For 6 films that contain selenium, the electron affinity and band gap below were calculated with HSE06@PBE using GPAW. Structures had been relaxed with LDA before these calculations.

| crystal | crystal structure | film | electron affinity (eV) | band gap (eV) |
|---|---|---|---|---|
| GaTlSe2(100) | I4/mcm | 7.8 Å | 4.787 | 1.324 |
| MgSnSeS(11-20) | R3m | 7.8 Å | 3.109 | 1.917 |
| ZnCdSe2(11-20) | R3m | 8.1 Å | 3.726 | 2.552 |
| YAgSe2(11-20) | P3m1 | 8.3 Å | 3.021 | 2.748 |
| Zn3SeS2(100) | Imm2 | 5.7 Å | 3.268 | 3.322 |
| Mg2SeS(11-20) | R3m | 10.1 Å | 2.894 | 3.937 |

The largest electron affinity belongs to GaTlSe2(100) (4.787 eV), the smallest electron affinity to Mg2SeS(11-20) (2.894 eV). A larger band gap tends to go with a smaller electron affinity. The tendency fails for ZnCdSe2(11-20) compared with MgSnSeS(11-20): band gap 2.552 eV against 1.917 eV, yet electron affinity 3.726 eV against 3.109 eV, so its electron affinity is larger despite its larger band gap. Crystals that contain sulfur (3 in the table) average 3.090 eV in electron affinity, the remaining ones 3.845 eV.